# The product of resistivity and mean free path, Drude plasma energy and density of states near the Fermi level of crystals of two elements

What follows is a table of 8 crystals of two elements, each given with its product of resistivity and mean free path, Drude plasma energy and density of states near the Fermi level. None of these figures was measured: they come from calculations with PBE+D3(BJ), carried out in VASP 6.6.1.

```
crystal	structure	resistivity × mean free path (×10⁻¹⁶ Ω m²)	Drude plasma energy (eV)	DOS within 0.2 eV of the Fermi level (states/eV per atom)
VSe2	R3m	34.867	2.055	0.44
Ca2N	R-3m	31.040	2.657	0.32
LiLu	CsCl type	13.251	3.820	1.00
LaH2	fluorite	16.826	3.938	0.32
TaTe2	R-3m	14.732	4.175	0.64
NbS2	CdI2 type	12.777	4.579	0.54
LuH2	fluorite	13.766	5.140	0.19
InAg	WC type	11.271	7.513	0.27
```

The spread in product of resistivity and mean free path is bounded by InAg, at 11.271 ×10⁻¹⁶ Ω m², and VSe2, at 34.867 ×10⁻¹⁶ Ω m². Where the Drude plasma energy is higher, the product of resistivity and mean free path is generally smaller. The trend fails for TaTe2 against LiLu: TaTe2 leads in Drude plasma energy (4.175 eV against 3.820 eV), but its product of resistivity and mean free path is larger (14.732 ×10⁻¹⁶ Ω m² against 13.251 ×10⁻¹⁶ Ω m²).